Net spin moment per atom, density of states near the Fermi level and work function of films that contain palladium

This table gives 9 films that contain palladium and their net spin moment per atom, density of states near the Fermi level and work function. All values come from r2SCAN calculations run in VASP 6.6.1. The geometries come from an earlier relaxation with PBEsol.

| crystal | crystal structure | film | net moment per atom (μB) | DOS within 0.2 eV of the Fermi level (states/eV per atom) | work function (eV) |
|---|---|---|---|---|---|
| CoNiPd2(110) | Pmmm | 8.5 Å | 0.9 | 0.944 | 4.806 |
| MnPd(110) | CsCl type | 8.7 Å | 2.3 | 0.483 | 4.431 |
| FeNi2Pd2Pt(100) | C2 | 6.5 Å | 1.0 | 0.867 | 5.054 |
| MnPdGe(10-10) | P-62m | 4.1 Å | 1.4 | 0.406 | 4.347 |
| Mn2CoPd(110) | P4/mmm | 8.3 Å | 2.4 | 0.414 | 4.439 |
| Ni5Pd(001) | P2/m | 6.1 Å | 0.7 | 1.050 | 4.821 |
| Ba2CoPdAs2(11-20) | – | 9 Å, Co at the surface | 0.4 | 0.427 | 3.075 |
| NiPd(11-20) | WC type | 8.0 Å | 0.6 | 0.924 | 4.534 |
| Co2NiPd(110) | Pmmm | 6.2 Å | 1.3 | 0.821 | 4.887 |

Crystals with a larger work function mostly have a higher density of states near the Fermi level as well. Compare FeNi2Pd2Pt(100) and CoNiPd2(110). The work function is 5.054 eV for FeNi2Pd2Pt(100) and 4.806 eV for CoNiPd2(110). The density of states near the Fermi level is 0.867 states/eV per atom for FeNi2Pd2Pt(100) and 0.944 states/eV per atom for CoNiPd2(110). So FeNi2Pd2Pt(100) has the larger work function but the lower density of states near the Fermi level. The comparison of Co2NiPd(110) with NiPd(11-20) also runs against the tendency. The work function of Co2NiPd(110) is 4.887 eV, and that of NiPd(11-20) is 4.534 eV. The density of states near the Fermi level of Co2NiPd(110), however, is lower, at 0.821 states/eV per atom compared with 0.924 states/eV per atom.